## Point defects in crystals that contain niobium: gap between filled and empty levels and maximum atomic spin moment

The table lists the gap between filled and empty levels and maximum atomic spin moment of 7 point defects in crystals that contain niobium, calculated with PBEsol in SIESTA. The crystal structures were relaxed beforehand with PBE.

| crystal | crystal structure | defect | gap between filled and empty levels (eV) | max. spin moment of an atom (μB) |
|---|---|---|---|---|
| LaNbO4 | I4_1/a | Sr-doped, cell of 24 atoms | 0.000 | 0.1 |
| Li2TaNbO6 | R3 | Li vacancy (site 2 of 2), cell of 39 atoms | 0.000 | 0.1 |
| YNbSi2O8 | I-4 | In-doped, cell of 24 atoms | 0.000 | 0.2 |
| NbTl3Se2S2 | Fmm2 | S-on-Tl antisite (6-fold site), cell of 32 atoms | 0.026 | 0.3 |
| YNbO4 | P2/c | H interstitial, cell of 25 atoms | 0.056 | 0.5 |
| Li16Nb2N8O | R-3 | N interstitial, cell of 28 atoms | 0.663 | 0.4 |
| TaNbO5 | Pmc2_1 | 5% N | 0.862 | 0.7 |

Maximum atomic spin moment and gap between filled and empty levels tend to rise together in this table. Compare the H interstitial in YNbO4 with the N interstitial in Li16Nb2N8O: maximum atomic spin moment 0.5 μB against 0.4 μB, gap between filled and empty levels 0.056 eV against 0.663 eV. The maximum atomic spin moment of the H interstitial in YNbO4 is larger, yet its gap between filled and empty levels is smaller.